## Results for crystals of three elements: density, volume per atom and effective electron mass

The table below lists the density, volume per atom and effective electron mass of 7 crystals of three elements, calculated with r2SCAN in VASP.

```
crystal	structure	density (g/cm³)	volume per atom (Å³)	electron mass (mₑ)
ZrGeO4	P2_1	5.9	10.643	0.6
Sc5GaN6	C2/m	4.7	11.164	0.3
AgSbO3	R-3	6.7	13.800	0.2
Cd6TeS5	Cm	4.9	26.921	0.1
MgCd2Se3	I-4m2	4.8	27.966	0.1
HfSnS4	I-4	4.0	29.229	0.6
Ba2AsCl	R-3m	4.4	36.721	0.5
```

As a rule, though not without exceptions, a higher density goes together with a smaller volume per atom in this table. An exception is Cd6TeS5: its density (4.9 g/cm³) is higher than that of Sc5GaN6 (4.7 g/cm³), yet its volume per atom (26.921 Å³) is larger than that of Sc5GaN6 (11.164 Å³).

Since density is the mean atomic mass divided by the volume per atom, Cd6TeS5 can be denser than Sc5GaN6 while occupying more volume per atom. This is the case here because the atoms of Cd6TeS5 are heavier on average, at 80.20 u compared with 31.55 u. The density ranges from 4.0 g/cm³ for HfSnS4 to 6.7 g/cm³ for AgSbO3.